The table lists the band gap and surface energy of 8 films with (100) faces that contain oxygen, as calculated with r2SCAN in the unnamed plane-wave code.

| crystal | crystal structure | film | band gap (eV) | surface energy (J/m²) |
|---|---|---|---|---|
| LiTiO2(100) | I4_1/amd | 6.1 Å | 0.0 | 1.108 |
| Ag2GeO3(100) | Pmmn | 9.1 Å | 0.2 | 0.686 |
| LaZnPO(100) | P4/nmm | 6.0 Å | 0.9 | 1.059 |
| Ba2Sr2P2O(100) | I4/mmm | 9.6 Å | 0.9 | 0.707 |
| Ca4P2O(100) | I4/mmm | 9.0 Å | 1.1 | 0.914 |
| Sr2TiO4(100) | I4/mmm | 5.8 Å | 2.3 | 1.230 |
| SnSiO4(100) | P-42_1m | 4.5 Å | 3.4 | 0.538 |
| YTaO4(100) | P2_1 | 5.1 Å | 3.5 | 1.216 |

Sr2TiO4(100) has the highest surface energy of the table, 1.230 J/m², and SnSiO4(100) the lowest, 0.538 J/m². Sorting by the surface energy does not bring the band gap into any recognisable order.